# Density and lattice parameter a of crystals with the zinc-blende structure

Here 7 crystals with the zinc-blende structure are set side by side by their density and lattice parameter a. Every value was computed with PBEsol using VASP 6.6.1.

```
crystal,density (g/cm³),a (Å)
MnN,6.153,4.21
IrSi,9.810,5.30
SnO,5.754,5.38
PdSb,7.318,5.92
InSi,4.372,6.01
SnSe,4.452,6.66
SnTe,4.596,7.09
```

The lattice parameter a and the density tend to pull in opposite directions: where the lattice parameter a is larger, the density is usually lower. The trend does not always hold. SnTe has a larger lattice parameter a than InSi (7.09 Å against 6.01 Å), yet its density is higher: 4.596 g/cm³ compared with 4.372 g/cm³. The 3 crystals in the table that contain tin have a mean lattice parameter a of 6.38 Å, compared with 5.36 Å for the rest.